Here are 8 crystals of the Cu3Au type, each with its shear modulus, lattice parameter a, Poisson's ratio and Debye temperature. The numbers come from calculations with optB88-vdW, run in SIESTA 5.4.2.

```
crystal	shear modulus (GPa)	a (Å)	Poisson's ratio	elastic Debye temperature (K)
Pt3Pb	45.6	4.150	0.3806	202.47
CoPt3	81.4	3.892	0.3371	288.63
Al3Rh	38.6	3.900	0.3646	373.82
Al3Co	55.0	3.807	0.3093	502.02
TiPt3	106.7	3.953	0.3043	334.58
TiPd3	86.7	3.921	0.2985	394.20
Pt3Sn	58.4	4.081	0.3662	240.42
TiZn3	49.8	3.900	0.2887	364.98
```

Crystals with a higher Debye temperature tend to have a smaller lattice parameter a. TiPd3 and CoPt3 break the pattern. The Debye temperature of TiPd3, 394.20 K, is higher than the 288.63 K of CoPt3. Even so, its lattice parameter a is larger: 3.921 Å against 3.892 Å.